**Overview of films with (11-20) faces with calculated electron affinity, minimum direct gap and ionisation energy**

We calculate the electron affinity, minimum direct gap and ionisation energy of 14 films with (11-20) faces with vdW-DF-C09, using SIESTA 5.4.2, and collect the values in the table below. Before these calculations, we relax all crystal structures with PBEsol.

```
crystal            crystal structure    film  electron affinity (eV)  minimum direct gap (eV)  ionisation energy (eV)
LiTaO3(11-20)                    R3c  10.3 Å                     3.4                    3.415                   6.836
ScAlO3(11-20)                    R3c   7.6 Å                     2.9                    3.709                   6.638
MgZn4Se4S(11-20)                 R3m   8.0 Å                     3.6                    2.421                   6.007
MgZn3O4(11-20)                  P3m1   6.5 Å                     4.0                    1.971                   5.965
GaAs(11-20)                 wurtzite   4.0 Å                     3.6                    1.795                   5.438
Ga2PN(11-20)                    P3m1   7.0 Å                     4.1                    1.136                   5.257
CdSnP2(11-20)                    R3m   8.3 Å                     4.5                    0.653                   5.050
MgPbSeC(11-20)                   R3m   3.9 Å                     4.4                    0.749                   5.050
Ga3SbP2(11-20)                  P3m1   8.0 Å                     4.0                    1.239                   4.863
Pb5Te2Se2S(11-20)                R3m   6.6 Å                     4.0                    0.716                   4.597
MgGeN2(11-20)                   P3m1  16.0 Å                     3.9                    0.529                   4.448
ScAlN2(11-20)                   P3m1   6.7 Å                     2.0                    2.356                   4.347
Mg3ZnO4(11-20)                  R-3m   4.5 Å                     3.4                    0.675                   4.025
NaSnN(11-20)                  P6_3mc  10.0 Å                     2.5                    0.770                   3.258
```

The largest minimum direct gap belongs to ScAlO3(11-20) (3.709 eV), the smallest to MgGeN2(11-20) (0.529 eV). The table shows a tendency for the minimum direct gap to increase along with the ionisation energy. The tendency does not hold between CdSnP2(11-20) and ScAlN2(11-20): the ionisation energy is 5.050 eV for CdSnP2(11-20) and 4.347 eV for ScAlN2(11-20), but the minimum direct gap is 0.653 eV for CdSnP2(11-20) and 2.356 eV for ScAlN2(11-20), so CdSnP2(11-20) has the smaller minimum direct gap. A further exception is MgGeN2(11-20). Compared with NaSnN(11-20), it shows a higher ionisation energy (4.448 eV versus 3.258 eV) but a minimum direct gap that is smaller (0.529 eV versus 0.770 eV).